Calculations with r2SCAN in the unnamed code provide the density, mean nearest-neighbour distance and lattice parameter c of the 8 crystals of space group P6_222 that contain germanium gathered in the table below. The column of mean atomic masses is derived from the formulae and does not depend on the calculations.

| crystal | mean atomic mass (u) | density (g/cm³) | mean nearest-neighbour distance (Å) | c (Å) |
|---|---|---|---|---|
| GeS2 | 46 | 2.59 | 2.236 | 7.131 |
| GeO2 | 35 | 3.55 | 1.728 | 5.889 |
| GeSe2 | 77 | 3.68 | 2.386 | 7.484 |
| TiGe2 | 64 | 6.78 | 2.670 | 6.793 |
| VGe2 | 65 | 7.53 | 2.584 | 6.562 |
| NbGe2 | 79 | 8.15 | 2.669 | 6.774 |
| TaGe2 | 109 | 11.26 | 2.659 | 6.741 |
| WGe2 | 110 | 12.09 | 2.649 | 6.772 |

The mean atomic mass broadly follows the density, so that crystals whose density is higher tend to have a mean atomic mass that is higher too. A departure from this tendency is seen for GeO2 and GeS2. Of the two, GeO2 has the higher density, 3.55 g/cm³ compared with 2.59 g/cm³, whereas its mean atomic mass, 35 u, is lower than the 46 u of GeS2. That GeS2 is less dense than GeO2 despite its heavier atoms follows from the room those atoms occupy. The volume per atom is 29.2 Å³ for GeS2, compared with 16.3 Å³ for GeO2, and because density equals mean atomic mass over volume per atom, this is the whole reason.